### Calculated lattice parameter b, mean nearest-neighbour distance and density of states near the Fermi level of crystals of space group P2/m that contain nitrogen

For 10 crystals of space group P2/m that contain nitrogen, the lattice parameter b, mean nearest-neighbour distance and density of states near the Fermi level were calculated with r2SCAN using VASP 6.6.1, and the results are given below. Some of these crystals exist only on paper. Calculations like these do not show whether they can be made.

\begin{tabular}{lrrr}
\hline
crystal & b (Å) & mean nearest-neighbour distance (Å) & DOS within 0.2 eV of the Fermi level (states/eV per atom) \\
\hline
SrZn2N2 & 3.398 & 2.094 & 0.2 \\
Zr2HfTiN4 & 3.177 & 2.223 & 0.4 \\
HfTaNb2N4 & 3.138 & 2.199 & 0.4 \\
HfTiNb2N4 & 3.104 & 2.172 & 0.4 \\
ZrWMo2N4 & 2.925 & 2.183 & 0.4 \\
HfMo3N4 & 2.922 & 2.191 & 0.4 \\
TaMo3N4 & 2.885 & 2.184 & 0.5 \\
NbMo3N4 & 2.879 & 2.181 & 0.5 \\
WMo3N4 & 2.852 & 2.171 & 0.4 \\
VMo3N4 & 2.830 & 2.122 & 0.5 \\
\hline
\end{tabular}

A larger lattice parameter b is, as a rule, accompanied by a lower density of states near the Fermi level. Compare TaMo3N4 and WMo3N4: the lattice parameter b is 2.885 Å for TaMo3N4 and 2.852 Å for WMo3N4, while the density of states near the Fermi level is 0.5 states/eV per atom and 0.4 states/eV per atom. So the crystal with the larger lattice parameter b here has the higher density of states near the Fermi level. The mean lattice parameter b is 2.882 Å for the 6 crystals that contain molybdenum and 3.204 Å for the others.